Here are 15 arsenic-doped crystals. For each one we give the distance to the site's neighbours and change in volume per atom, calculated with PBEsol in VASP 6.6.1.

| crystal | crystal structure | defect | mean distance to neighbours (Å) | change in volume (%) |
|---|---|---|---|---|
| Ga2InN3 | P6_3mc | As-doped, cell of 36 atoms | 2.403 | 3.944 |
| Zn6SeS5 | P3m1 | As-doped, cell of 36 atoms | 2.383 | 0.902 |
| Cd3Se2S | P-3m1 | As-doped, cell of 24 atoms | 2.752 | 0.856 |
| ZnS | P6_3mc | As-doped, cell of 32 atoms | 2.387 | 0.762 |
| Cd8SeS7 | Cmmm | As-doped, cell of 32 atoms | 2.750 | 0.730 |
| SiGe | Imm2 | As-doped, −1% biaxial strain in the (001) plane, cell of 32 atoms | 2.451 | 0.239 |
| ZnSe | wurtzite | As-doped, +0.75% biaxial strain in the (0001) plane, cell of 36 atoms | 2.395 | 0.199 |
| Co4Si3Ge | R3 | As-doped, cell of 32 atoms | 2.559 | 0.141 |
| ZnCu2SnSe3S | Cm | As-doped, cell of 32 atoms | 2.424 | −0.101 |
| Y2Se2S | P-6m2 | As-doped, −1% biaxial strain in the (0001) plane, cell of 35 atoms | 2.610 | −0.219 |
| Cd2SeS | P-4m2 | As-doped, cell of 24 atoms | 2.590 | −0.266 |
| Si3Sn | R3m | As-doped, +3% biaxial strain in the (0001) plane, cell of 28 atoms | 2.620 | −0.270 |
| In2SbP | P-4m2 | As-doped, cell of 32 atoms | 2.637 | −1.232 |
| Cd5Te4S | R3m | As-doped, cell of 30 atoms | 2.569 | −1.643 |
| Zn3CdTeS3 | P3m1 | As-doped, cell of 32 atoms | 2.388 | −2.011 |

There is no clear link between the change in volume per atom and the distance to the site's neighbours here. Among the crystals that contain zinc, 5 in all, the mean distance to the site's neighbours is 2.395 Å. Among the others it is 2.594 Å. Of all crystals here, As-doped Cd3Se2S has the largest distance to the site's neighbours: 2.752 Å. As-doped Zn6SeS5 has the smallest distance to the site's neighbours: 2.383 Å.